**Calculated density of states near the Fermi level, maximum shift of a host atom and outward shift of the neighbours, point defects in crystals that contain nitrogen**

The table lists the density of states near the Fermi level, maximum shift of a host atom and outward shift of the neighbours of 13 point defects in crystals that contain nitrogen. All values were calculated with PBEsol in the unnamed code.

| crystal | crystal structure | defect | DOS within 0.4 eV of the Fermi level (states/eV per atom) | max. shift of a host atom (Å) | mean outward shift of neighbours (Å) |
|---|---|---|---|---|---|
| WMoN2 | P3m1 | Mo vacancy, cell of 35 atoms | 0.5 | 0.26 | 0.049 |
| TaN | WC type | Ta vacancy, cell of 35 atoms | 0.2 | 0.15 | 0.102 |
| Sc5N4 | R-3m | Sc vacancy (site 3 of 3), cell of 35 atoms | 0.2 | 0.14 | 0.130 |
| Sc8N5 | R-3m | Sc vacancy (site 3 of 4), cell of 51 atoms | 0.5 | 0.14 | 0.128 |
| ZrHf2Ti2N5 | C2/m | N vacancy (next to 3 Hf, 2 Ti and 1 Zr), cell of 29 atoms | 0.4 | 0.14 | 0.070 |
| HfMoN2 | P-6m2 | N vacancy (next to 2 Hf and 3 Mo), cell of 31 atoms | 0.5 | 0.11 | 0.069 |
| ZrHfN2 | P4/mmm | Hf vacancy, +1% biaxial strain in the (001) plane, cell of 31 atoms | 0.3 | 0.08 | 0.078 |
| TaWN2 | P-6m2 | N vacancy, cell of 35 atoms | 0.3 | 0.05 | −0.014 |
| NbVN2 | Pmm2 | Nb-on-V antisite, cell of 32 atoms | 0.2 | 0.05 | 0.045 |
| Hf2Ta3NbN6 | P-6m2 | Ta-on-Hf antisite, cell of 48 atoms | 0.3 | 0.03 | −0.029 |
| Ta4Nb4CN3 | P3m1 | N vacancy (site 2 of 3), cell of 47 atoms | 0.5 | 0.03 | 0.012 |
| TaNb4N5 | P-6m2 | N vacancy (site 2 of 3), cell of 39 atoms | 0.2 | 0.02 | 0.013 |
| Ti4C3N | R-3m | C-on-N antisite, cell of 32 atoms | 0.2 | 0.01 | −0.007 |

In most pairs of crystals, the one with the larger outward shift of the neighbours also had the larger maximum shift of a host atom. The Sc vacancy in Sc5N4 and the Mo vacancy in WMoN2 did not fit this. The outward shift of the neighbours of the Sc vacancy in Sc5N4 was larger (0.130 Å against 0.049 Å), but its maximum shift of a host atom, 0.14 Å, was smaller than the 0.26 Å of the Mo vacancy in WMoN2. The maximum shift of a host atom was largest for the Mo vacancy in WMoN2 and smallest for the C-on-N antisite in Ti4C3N, with values of 0.26 Å and 0.01 Å.